The table lists 11 crystals of three elements with their bulk modulus, effective hole mass and shear modulus. All values were calculated with PBE+D3(BJ) in SIESTA 5.4.2.

```
crystal,structure,bulk modulus (GPa),hole mass (mₑ),shear modulus (GPa)
Ga2TeSe,P-3m1,32,0.12,19.18
Al2SbAs,P3m1,62,0.23,32.90
Mg3Ag2Te4,P-43m,42,0.24,8.55
Na2Cd3Te4,P-43m,31,0.28,2.21
BaLiP,P-62m,40,0.28,18.37
MgZn3Se4,Pmm2,55,0.30,21.44
SiSnC2,P6_3mc,157,0.48,116.26
MgZn6O7,Imm2,146,0.56,37.85
LiAgCl2,R-3m,41,0.99,13.67
K4IF3,Pm-3m,22,1.48,11.86
Cs3BrCl2,P-6m2,14,4.04,5.14
```

In this table, the effective hole mass and the bulk modulus show no clear relation. Among these crystals, the effective hole mass of Cs3BrCl2 is largest, namely 4.04 mₑ. That of Ga2TeSe is smallest, namely 0.12 mₑ.